**Fermi velocity and density of states near the Fermi level for a set of crystals that contain silicon**

I calculated the Fermi velocity and density of states near the Fermi level of 8 crystals that contain silicon with TPSS in VASP, and the results are in the table below. The relaxation of the structures was done separately, with PBEsol, before these calculations. The mean atomic mass in the table is not a result of the calculations. It follows directly from the formula.

| crystal | structure | mean Fermi velocity (×10⁵ m/s) | mean atomic mass (u) | DOS within 0.2 eV of the Fermi level (states/eV per atom) |
|---|---|---|---|---|
| TiTaSi2 | Pmm2 | 5.0 | 71 | 0.5 |
| Ti2SiGe | Pmmm | 3.9 | 49 | 0.6 |
| ZrVSiGe | Pmm2 | 3.2 | 61 | 0.8 |
| HfTiSiC | R3m | 4.9 | 67 | 0.4 |
| PdSiC | half-Heusler | 5.2 | 49 | 0.5 |
| TiNbSi2 | Pmm2 | 4.7 | 49 | 0.6 |
| PtSiC | half-Heusler | 5.7 | 78 | 0.4 |
| CdCoIrSi | P4mm | 5.4 | 98 | 0.4 |

PtSiC has the highest Fermi velocity in the table, 5.7 ×10⁵ m/s, and ZrVSiGe the lowest, 3.2 ×10⁵ m/s. Crystals with a higher Fermi velocity mostly have a lower density of states near the Fermi level. Compare PdSiC and HfTiSiC: the Fermi velocity is higher for PdSiC (5.2 ×10⁵ m/s, against 4.9 ×10⁵ m/s), but the density of states near the Fermi level is higher (0.5 states/eV per atom, against 0.4 states/eV per atom). The 3 crystals that contain carbon have a mean Fermi velocity of 5.3 ×10⁵ m/s, the others one of 4.4 ×10⁵ m/s. Keep in mind that these calculations say nothing about whether each crystal can actually be made. Some of them are known only on paper.